The following 13 molybdenum-doped crystals were calculated with PET-OMat-S in UPET 0.3.1, and the table reports their distance to the site's neighbours and change in volume per atom.

```
crystal   crystal structure                                                               defect  mean distance to neighbours (Å)  change in volume (%)
Tc                      fcc                                           Mo-doped, cell of 27 atoms                             2.77                   0.4
Cu                      fcc                                           Mo-doped, cell of 27 atoms                             2.59                   2.0
SnS2                  Fd-3m                                           Mo-doped, cell of 48 atoms                             2.47                   0.1
Ba2YTaO6              Fm-3m                                           Mo-doped, cell of 40 atoms                             2.00                  -0.4
Zr3HfC4                Cmmm  Mo-doped, −2.4% biaxial strain in the (110) plane, cell of 32 atoms                             2.25                  -0.7
InAs            zinc blende                                           Mo-doped, cell of 32 atoms                             2.50                  -0.9
TiSi2                  Fddd                                           Mo-doped, cell of 36 atoms                             2.68                  -0.5
Hf4CN3                 Cmmm                                           Mo-doped, cell of 32 atoms                             2.29                  -0.8
Sn                  diamond                                           Mo-doped, cell of 32 atoms                             2.71                  -1.1
HfTiN2               P4/mmm                                           Mo-doped, cell of 32 atoms                             2.21                  -1.0
ZrWC                   P3m1                                           Mo-doped, cell of 27 atoms                             2.18                  -1.5
Al3FeCo4              Im-3m                                           Mo-doped, cell of 32 atoms                             2.48                   1.6
TaAgO3                 R-3c                                           Mo-doped, cell of 40 atoms                             2.00                  -0.4
```

No clear relation between the distance to the site's neighbours and the change in volume per atom is apparent in this table. For Mo-doped SnS2 the distance to the site's neighbours is 2.47 Å and the change in volume per atom 0.1 %. For Mo-doped Al3FeCo4 the values are 2.48 Å and 1.6 %, so only the change in volume per atom differs appreciably. Among the crystals listed, Mo-doped Cu has the largest change in volume per atom, at 2.0 %, while Mo-doped ZrWC has the smallest, at -1.5 %. The 3 crystals that contain carbon have a mean change in volume per atom of -1.0 %, compared with 0.0 % for the others.